Minimum direct gap and formation energy for a set of crystals that contain sulfur

For 6 crystals that contain sulfur, the minimum direct gap and formation energy were calculated in GPAW at the revPBE+D3 level and are listed below.

\begin{tabular}{lrrr}
\hline
crystal & structure & minimum direct gap (eV) & formation energy (eV/atom) \\
\hline
ZnS & wurtzite & 2.4 & -0.929 \\
Zn4SeS3 & P3m1 & 1.8 & -0.866 \\
GaSBr & Pmmn & 1.5 & -0.804 \\
AgBiS2 & R-3m & 1.3 & -0.354 \\
AgAsS2 & R-3m & 1.1 & -0.185 \\
Cd4SeS3 & P3m1 & 1.0 & -0.715 \\
\hline
\end{tabular}

Minimum direct gap and formation energy tend to move in opposite directions here, with some exceptions. One exception: AgBiS2 has the larger minimum direct gap (1.3 eV against 1.0 eV for Cd4SeS3), yet its formation energy (-0.354 eV/atom) is higher than that of Cd4SeS3 (-0.715 eV/atom). The highest formation energy in the table belongs to AgAsS2 (-0.185 eV/atom), the lowest to ZnS (-0.929 eV/atom).